## Ionisation energy, surface energy, electron affinity and minimum direct gap across a set of films with (010) faces that contain arsenic

What follows is a table of 11 films with (010) faces that contain arsenic together with their ionisation energy, surface energy, electron affinity and minimum direct gap. The values are not measured but calculated, using PBEsol as implemented in GPAW.

```
crystal,crystal structure,film,ionisation energy (eV),surface energy (J/m²),electron affinity (eV),minimum direct gap (eV)
Al4AsP3(010),Cm,9.8 Å,5.6,0.939,4.779,1.1
Al4GaAs5(010),Imm2,10.1 Å,5.2,0.809,4.530,1.4
Al5InAs6(010),Cm,12.2 Å,5.3,0.806,4.370,1.5
GaAlAs2(010),Pmc2_1,6.9 Å,5.2,0.693,3.868,1.4
AlGa2As3(010),Imm2,18.1 Å,5.1,0.673,4.298,1.2
AlIn2Sb2As(010),Imm2,6.6 Å,4.8,0.537,4.613,0.6
MgGeAs2(010),Pna2_1,8.4 Å,5.2,0.537,4.187,1.3
AlGaIn2As4(010),Cm,4.2 Å,5.3,0.525,3.696,1.8
CuAsS(010),Pnma,5.6 Å,5.0,0.490,4.077,0.9
Al3InBi3As(010),Cm,4.4 Å,4.8,0.381,3.596,1.4
Sb4AsPS4(010),Cm,3.9 Å,5.3,0.343,4.072,1.3
```

Of the crystals listed, Al4AsP3(010) has the largest electron affinity, 4.779 eV, and Al3InBi3As(010) the smallest, at 3.596 eV. Comparing the surface energy with the electron affinity, one finds that the two mostly rise together, a higher surface energy going with a larger electron affinity in most of the table. The tendency does not hold everywhere. Compared with AlIn2Sb2As(010), GaAlAs2(010) has the higher surface energy (0.693 J/m² against 0.537 J/m²) but an electron affinity that is smaller, 3.868 eV against 4.613 eV.